# Young's modulus, formation energy and band gap of crystals of three elements

I ran PBE calculations in the unnamed plane-wave code for 8 crystals of three elements, and the table collects their Young's modulus, formation energy and band gap.

| crystal | structure | Young's modulus (GPa) | formation energy (eV/atom) | band gap (eV) |
|---|---|---|---|---|
| TaNbN2 | P-6m2 | 508 | -1.0791 | 0.000 |
| W2MoSi6 | C2/m | 434 | -0.3925 | 0.000 |
| FeTeS | Pmn2_1 | 206 | -0.2681 | 0.322 |
| Mg3CuO4 | P2/m | 199 | -2.1010 | 0.000 |
| BaSrSi4 | P-3m1 | 88 | -0.3652 | 0.000 |
| LuB3O6 | C2 | 58 | -2.7141 | 5.108 |
| Na3LiO2 | Ibam | 28 | -1.1248 | 0.823 |
| Na3CuBr4 | P-43m | 10 | -1.2537 | 1.725 |

As a rule, the larger the band gap, the lower the Young's modulus, although the trend is not strict. FeTeS does not fit the trend. Compared with BaSrSi4, its band gap is larger (0.322 eV against 0.000 eV), while its Young's modulus is higher (206 GPa against 88 GPa). Young's modulus ranges from 10 GPa for Na3CuBr4 up to 508 GPa for TaNbN2. I expect the PBE band gaps to be on the small side, since PBE usually gives smaller gaps than measurement.